**Debye temperature, Young's modulus and elastic constant C12 for crystals that contain ruthenium**

For 7 crystals that contain ruthenium, Debye temperature, Young's modulus and elastic constant C12 were calculated with LDA, using GPAW.

```
crystal   structure  elastic Debye temperature (K)  Young's modulus (GPa)  C12 (GPa)
ZrRu      CsCl type                            386                    223        131
RuGe      CsCl type                            394                    228        148
Ga2NiRu      P4/mmm                            425                    231        180
RuGe          P2_13                            408                    237        170
HfRu      CsCl type                            355                    272        133
Pd3Ru    Cu3Au type                            399                    275        215
RuSi          P2_13                            517                    289        187
```

The Debye temperature is highest for RuSi, at 517 K, and lowest for HfRu, at 355 K. Where the elastic constant C12 is higher, the Debye temperature is usually higher too. Pd3Ru does not fit this trend. Its elastic constant C12 is higher than that of Ga2NiRu (215 GPa against 180 GPa), yet its Debye temperature is lower (399 K against 425 K).